**Computed density of states near the Fermi level, volume per atom and density of crystals of space group Cmcm**

Calculated values (LDA, VASP) of the density of states near the Fermi level, volume per atom and density are listed for 8 crystals of space group Cmcm. The mean atomic mass follows directly from the formula and was not calculated.

| crystal | DOS within 0.2 eV of the Fermi level (states/eV per atom) | volume per atom (Å³) | mean atomic mass (u) | density (g/cm³) |
|---|---|---|---|---|
| Re3B | 0.557 | 12.147 | 142.4 | 19.46 |
| Co | 1.441 | 10.412 | 58.9 | 9.40 |
| NbB | 0.237 | 11.052 | 51.9 | 7.79 |
| MoSi2 | 0.387 | 13.343 | 50.7 | 6.31 |
| VB | 0.295 | 8.681 | 30.9 | 5.91 |
| FeHO2 | 0.683 | 7.361 | 22.2 | 5.01 |
| Na2NiAs2 | 0.235 | 19.392 | 50.9 | 4.36 |
| Li2Ga | 0.231 | 14.258 | 27.9 | 3.25 |

Crystals with a higher density of states near the Fermi level mostly have a smaller volume per atom. Re3B and VB go against this. Re3B has the higher density of states near the Fermi level (0.557 states/eV per atom against 0.295 states/eV per atom), yet its volume per atom is larger: 12.147 Å³ against 8.681 Å³. Though Na2NiAs2 and Li2Ga differ little in density of states near the Fermi level (0.235 states/eV per atom against 0.231 states/eV per atom), their volumes per atom differ clearly (19.392 Å³ against 14.258 Å³). Density of states near the Fermi level: maximum 1.441 states/eV per atom (Co), minimum 0.231 states/eV per atom (Li2Ga).